Crystals that contain tin, formation energy and density of states near the Fermi level from calculation

Listed are 9 crystals that contain tin with their formation energy and density of states near the Fermi level, as calculated with TPSS in VASP 6.6.1.

| crystal | formation energy (eV/atom) | DOS within 0.2 eV of the Fermi level (states/eV per atom) |
|---|---|---|
| MgAgSn (half-Heusler) | -0.141 | 0.35 |
| MnRh2Sn (Heusler) | -0.486 | 0.43 |
| Mg2Sn (antifluorite) | -0.185 | 0.07 |
| MgZnSn (half-Heusler) | -0.085 | 0.24 |
| Ni4CuSn5 (P4/m) | 0.001 | 0.56 |
| BaPtSn (P-6m2) | -0.730 | 0.81 |
| AgSn (CsCl type) | 0.043 | 0.35 |
| In4Au3Sn2 (P3m1) | -0.162 | 0.36 |
| GeSn (P2/c) | 0.081 | 0.43 |

BaPtSn has the highest density of states near the Fermi level in the table, at 0.81 states/eV per atom, and Mg2Sn the lowest, at 0.07 states/eV per atom. No consistent connection between density of states near the Fermi level and formation energy appears in the table. The 3 crystals that contain magnesium have a mean density of states near the Fermi level of 0.22 states/eV per atom, the others one of 0.49 states/eV per atom.